# Calculated substitution energy, distance to the site's neighbours and change in volume per atom of bromine-doped crystals that contain selenium

Calculations with PBEsol in VASP 6.6.1 were carried out for 11 bromine-doped crystals that contain selenium, and the resulting substitution energy, distance to the site's neighbours and change in volume per atom are tabulated below.

```
crystal     crystal structure                                                                 defect  substitution energy (eV)  mean distance to neighbours (Å)  change in volume (%)
Ta4SeS                   P4mm                                             Br-doped, cell of 24 atoms                       1.5                             3.11                 14.27
Cd2HgTe2Se               P3m1                                             Br-doped, cell of 24 atoms                       0.3                             2.93                  2.57
MgCd2SeS2                  Cm  Br-doped, −2.4% biaxial strain in the (11-20) plane, cell of 24 atoms                       1.0                             2.76                  2.52
MgHgSe2                   R3m                                             Br-doped, cell of 28 atoms                       0.1                             2.90                  2.24
Mg2HgSeS2                P3m1                                             Br-doped, cell of 24 atoms                       0.4                             2.84                  2.04
Cd4TeSe3                   Cm                                             Br-doped, cell of 32 atoms                       0.5                             2.88                  1.89
TiSn3Se4S4                 Cm                                             Br-doped, cell of 24 atoms                      -0.9                             2.85                  1.52
Hg2SeS                   P3m1                                             Br-doped, cell of 36 atoms                      -0.2                             2.94                  1.39
Sb2TeSeS                  P-1                                             Br-doped, cell of 30 atoms                      -0.1                             3.01                  1.05
MgSe2                    Pa-3                                             Br-doped, cell of 24 atoms                       0.0                             2.75                  0.87
Te2Se                      C2                                             Br-doped, cell of 24 atoms                       0.0                             3.01                  0.35
```

The substitution energy ranges from -0.9 eV for Br-doped TiSn3Se4S4 to 1.5 eV for Br-doped Ta4SeS. The change in volume per atom and the substitution energy are seen to rise together in most cases, so that crystals with a larger change in volume per atom tend to show a higher substitution energy. An exception to this is found in Br-doped TiSn3Se4S4 and Br-doped Te2Se. The change in volume per atom of Br-doped TiSn3Se4S4 is larger (1.52 % against 0.35 %), yet its substitution energy is lower, at -0.9 eV compared with 0.0 eV. A second departure from the trend is seen for Br-doped Cd2HgTe2Se and Br-doped Cd4TeSe3. Here the larger change in volume per atom is held by Br-doped Cd2HgTe2Se, at 2.57 % as opposed to 1.89 %, whereas its substitution energy of 0.3 eV is lower than the value of 0.5 eV calculated for Br-doped Cd4TeSe3. The defect energies are for neutral defects, with atoms exchanged with the pure elements.